Listed here are 14 crystals that contain sodium with their effective electron mass, minimum direct gap and volume per atom. These are calculated values, obtained with PBEsol in GPAW, not measurements.

<table>
<tr><th>crystal</th><th>structure</th><th>electron mass (mₑ)</th><th>minimum direct gap (eV)</th><th>volume per atom (Å³)</th></tr>
<tr><td>NaSbTeSe</td><td>P3m1</td><td>0.1</td><td>0.34</td><td>33.5</td></tr>
<tr><td>Na6AsPSe4S4</td><td>P1</td><td>0.5</td><td>0.97</td><td>22.6</td></tr>
<tr><td>NaAlCd2Te4</td><td>I-42m</td><td>0.1</td><td>1.17</td><td>33.8</td></tr>
<tr><td>Na2YTe2F</td><td>Cmmm</td><td>0.3</td><td>1.23</td><td>27.7</td></tr>
<tr><td>NaAsPI</td><td>P4mm</td><td>0.3</td><td>1.24</td><td>29.0</td></tr>
<tr><td>Na2LiS3</td><td>Amm2</td><td>0.3</td><td>1.52</td><td>20.1</td></tr>
<tr><td>Na5LiS6</td><td>Amm2</td><td>0.3</td><td>1.61</td><td>21.0</td></tr>
<tr><td>NaAlO2</td><td>P6_3/mmc</td><td>0.3</td><td>1.79</td><td>11.3</td></tr>
<tr><td>NaYGe2O6</td><td>P4/mmm</td><td>0.2</td><td>1.93</td><td>10.5</td></tr>
<tr><td>KNaI2O8</td><td>R-3m</td><td>0.6</td><td>2.07</td><td>17.3</td></tr>
<tr><td>Na6LiCuS4</td><td>C2/m</td><td>0.3</td><td>2.35</td><td>22.4</td></tr>
<tr><td>Na2AlBSe4</td><td>I-4</td><td>0.2</td><td>2.55</td><td>22.6</td></tr>
<tr><td>NaPTeH2O3</td><td>Cm</td><td>0.5</td><td>2.90</td><td>15.1</td></tr>
<tr><td>NaLi3H4</td><td>Pmmm</td><td>0.4</td><td>3.28</td><td>9.5</td></tr>
</table>

Among these crystals the volume per atom is largest for NaAlCd2Te4 and smallest for NaLi3H4, with values of 33.8 Å³ and 9.5 Å³. The minimum direct gap and the volume per atom tend to run in opposite directions here. Where the minimum direct gap is larger, the volume per atom is mostly smaller. Na2AlBSe4 and NaAlO2 show an exception. The minimum direct gap is larger for Na2AlBSe4 (2.55 eV, against 1.79 eV for NaAlO2), yet the volume per atom of Na2AlBSe4 is larger: 22.6 Å³ against 11.3 Å³. The same departure from the tendency also appears for NaAsPI and Na6AsPSe4S4: the minimum direct gap of NaAsPI is larger (1.24 eV versus 0.97 eV), but its volume per atom is larger, at 29.0 Å³ compared with 22.6 Å³. Of the crystals listed, 4 contain oxygen. Their mean volume per atom is 13.6 Å³, while that of the others is 24.2 Å³.